**Maximum shift of a host atom, maximum gap near the Fermi level, outward shift of the neighbours and maximum atomic spin moment of fluorine vacancies in crystals that contain fluorine**

This table gives calculated maximum shift of a host atom, maximum gap near the Fermi level, outward shift of the neighbours and maximum atomic spin moment of 12 fluorine vacancies in crystals that contain fluorine. The calculations were done with PBE in GPAW.

| crystal | crystal structure | defect | max. shift of a host atom (Å) | max. gap near the Fermi level (eV) | mean outward shift of neighbours (Å) | max. spin moment of an atom (μB) |
|---|---|---|---|---|---|---|
| BaSrF4 | Pmn2_1 | F vacancy (next to 3 Ba and 1 Sr), cell of 23 atoms | 0.1 | 5.12 | -0.002 | 0.035 |
| BaSr3F8 | Pm-3m | F vacancy, cell of 23 atoms | 0.0 | 5.07 | 0.003 | 0.029 |
| AlF3 | Cmcm | F vacancy (site 4 of 4), cell of 23 atoms | 0.1 | 4.61 | -0.024 | 0.100 |
| RbF | rock salt | F vacancy, cell of 31 atoms | 0.1 | 4.58 | 0.090 | 0.017 |
| BaClF | P4/nmm | F vacancy, cell of 23 atoms | 0.0 | 4.17 | 0.030 | 0.027 |
| Mg3ZnF8 | Pmmm | F vacancy (site 2 of 4), cell of 35 atoms | 0.2 | 3.18 | -0.088 | 0.145 |
| Rb2SnF6 | P-3 | F vacancy, cell of 26 atoms | 0.3 | 3.05 | -0.115 | 0.259 |
| BaSn2PbF8 | – | F vacancy (site 3 of 4), sheet, cell of 23 atoms | 0.6 | 2.46 | -0.024 | 0.085 |
| YAgF4 | R-3m | F vacancy (1-fold site), cell of 23 atoms | 1.0 | 1.98 | 0.352 | 0.113 |
| BaZnBO3F | P-6 | F vacancy, cell of 27 atoms | 0.5 | 1.88 | -0.541 | 0.102 |
| NaAuF4 | I4/mcm | F vacancy, cell of 23 atoms | 0.3 | 1.75 | 0.065 | 0.519 |
| CoNiF4 | Cmmm | F vacancy (next to 1 Co and 2 Ni), cell of 23 atoms | 0.1 | 0.35 | -0.021 | 2.591 |

A larger maximum gap near the Fermi level tends to come with a smaller maximum atomic spin moment. The F vacancy in BaSrF4 and the F vacancy in RbF go against this. The F vacancy in BaSrF4 has the larger maximum gap near the Fermi level (5.12 eV against 4.58 eV), yet its maximum atomic spin moment, 0.035 μB, is larger than that of the F vacancy in RbF, 0.017 μB. The F vacancy in BaSrF4 has the largest maximum gap near the Fermi level in the table (5.12 eV), and the F vacancy in CoNiF4 has the smallest maximum gap near the Fermi level (0.35 eV).